Point defects in crystals that contain indium: distance to the site's neighbours and change in volume per atom

This table lists 13 point defects in crystals that contain indium with their distance to the site's neighbours and change in volume per atom. All values were calculated with PET-OMat-S+D3(BJ) in UPET.

```
crystal,crystal structure,defect,mean distance to neighbours (Å),change in volume (%)
InTe,P6_3/mmc,25% As,2.64,-4.678
In4Te2SeS,P3m1,"P-doped, −1% biaxial strain in the (0001) plane, cell of 32 atoms",2.51,-1.355
NaSrIn3P4,P-43m,"Mg-doped, cell of 36 atoms",2.48,-0.212
GaInAs2,P-4m2,12.5% Ge,2.53,-0.001
AlIn5AsP5,P3m1,"Ga-doped, cell of 48 atoms",2.46,0.069
Al2In2Sb3As,Pm,"Ge-doped, cell of 32 atoms",2.55,0.149
InAs,Imm2,"Se-doped, +3% biaxial strain in the (110) plane, cell of 32 atoms",2.81,0.327
MgIn2S4,I4_1/amd,"Sn-doped, cell of 28 atoms",2.65,0.416
AlGa6InN8,Pm,6.25% C,1.94,1.057
In2SeS,P-6m2,12.5% Sb,2.78,1.343
Al3In2As5,C2,"Sn-doped, cell of 30 atoms",2.63,1.800
InN,wurtzite,25% Sn,2.16,2.599
InAlN2,P3m1,"12.5% Si, +1.6% biaxial strain in the (0001) plane",2.34,4.609
```

At the top end of the change in volume per atom range stands InAlN2 with 12.5% Si with 4.609 %. The bottom end is InTe with 25% As with −4.678 %. Sorting the entries by distance to the site's neighbours does not put them in any recognisable order of change in volume per atom.